Table of mean nearest-neighbour distance and band gap for crystals that contain calcium

This section reports calculated values of the mean nearest-neighbour distance and band gap for 6 crystals that contain calcium. All calculations were carried out in GPAW at the r2SCAN level.

| crystal | mean nearest-neighbour distance (Å) | band gap (eV) |
|---|---|---|
| NaCaF3 (cubic perovskite) | 2.377 | 5.9 |
| CaMgMn3O8 (Cm) | 1.922 | 2.0 |
| CaY2Se4 (P2/m) | 2.859 | 1.5 |
| CaLiGaAs2 (P3m1) | 2.575 | 0.0 |
| CaIn2Sn (P4/mmm) | 3.282 | 0.0 |
| Ca3Au8 (Im-3m) | 2.861 | 0.0 |

Ordering the crystals by mean nearest-neighbour distance shows that the band gap mostly runs the other way. Those with a larger mean nearest-neighbour distance usually have a smaller band gap. The trend does not hold for all pairs. The mean nearest-neighbour distance of NaCaF3 is larger than that of CaMgMn3O8 (2.377 Å against 1.922 Å), but its band gap is larger (5.9 eV against 2.0 eV).